Calculated values (HSE03, VASP) of the minimum direct gaps are tabulated for 6 crystals of space group P2_1/c. Relaxation of the structures had been done with r2SCAN in advance. The mean atomic mass is not a calculated result. It follows from the formula.

| crystal | minimum direct gap (eV) | mean atomic mass (u) |
|---|---|---|
| K2SnI6 | 1.5 | 106.48 |
| LaLuAl2O6 | 4.6 | 46.38 |
| LuYAl2O6 | 4.3 | 41.38 |
| LuScAl2O6 | 4.5 | 36.99 |
| K6Si2O7 | 5.0 | 26.85 |
| ScOF | 6.2 | 26.65 |

The minimum direct gap ranges from 1.5 eV for K2SnI6 to 6.2 eV for ScOF. The minimum direct gap and the mean atomic mass tend to move in opposite directions. An exception is LaLuAl2O6: its minimum direct gap is larger than that of LuYAl2O6 (4.6 eV against 4.3 eV), yet its mean atomic mass is higher (46.38 u against 41.38 u).